The table lists gap between filled and empty levels, outward shift of the neighbours and maximum shift of a host atom for 7 point defects in crystals that contain zinc. All values were calculated at the r2SCAN+D3(BJ)-ATM level with the unnamed plane-wave code.

```json
[
  {"crystal": "Zn3TeO6", "crystal structure": "R3", "defect": "Zn vacancy (site 1 of 3), cell of 39 atoms", "gap between filled and empty levels (eV)": 0.083, "mean outward shift of neighbours (Å)": 0.12, "max. shift of a host atom (Å)": 0.23},
  {"crystal": "SrZnSbF", "crystal structure": "P4/nmm", "defect": "Sb vacancy, cell of 31 atoms", "gap between filled and empty levels (eV)": 0.000, "mean outward shift of neighbours (Å)": -0.33, "max. shift of a host atom (Å)": 0.33},
  {"crystal": "Mg2ZnCdO4", "crystal structure": "Pmm2", "defect": "O vacancy (site 1 of 4), cell of 31 atoms", "gap between filled and empty levels (eV)": 2.029, "mean outward shift of neighbours (Å)": -0.02, "max. shift of a host atom (Å)": 0.31},
  {"crystal": "Zn2BiSbO6", "crystal structure": "R-3", "defect": "Zn-on-Sb antisite, cell of 40 atoms", "gap between filled and empty levels (eV)": 0.000, "mean outward shift of neighbours (Å)": 0.08, "max. shift of a host atom (Å)": 0.25},
  {"crystal": "MgZnSi2N4", "crystal structure": "Pc", "defect": "Zn-on-Mg antisite, cell of 32 atoms", "gap between filled and empty levels (eV)": 4.020, "mean outward shift of neighbours (Å)": -0.02, "max. shift of a host atom (Å)": 0.03},
  {"crystal": "ZnS", "crystal structure": "P6_3mc", "defect": "S vacancy (site 2 of 2), cell of 31 atoms", "gap between filled and empty levels (eV)": 1.914, "mean outward shift of neighbours (Å)": -0.18, "max. shift of a host atom (Å)": 0.64},
  {"crystal": "Mg5Zn2O7", "crystal structure": "C2/m", "defect": "O vacancy (next to 3 Mg and 3 Zn), cell of 55 atoms", "gap between filled and empty levels (eV)": 2.909, "mean outward shift of neighbours (Å)": -0.06, "max. shift of a host atom (Å)": 0.40}
]
```

The maximum shift of a host atom and the outward shift of the neighbours tend to move in opposite directions. Compare the Zn-on-Sb antisite in Zn2BiSbO6 (maximum shift of a host atom 0.25 Å, outward shift of the neighbours 0.08 Å) with the Zn-on-Mg antisite in MgZnSi2N4 (maximum shift of a host atom 0.03 Å, outward shift of the neighbours −0.02 Å). Here the crystal with the larger maximum shift of a host atom has the larger outward shift of the neighbours. Among the entries, 4 contain oxygen. Their outward shift of the neighbours averages 0.03 Å, while the other crystals average −0.18 Å. The Zn vacancy in Zn3TeO6 has the largest outward shift of the neighbours here (0.12 Å). The Sb vacancy in SrZnSbF has the smallest (−0.33 Å).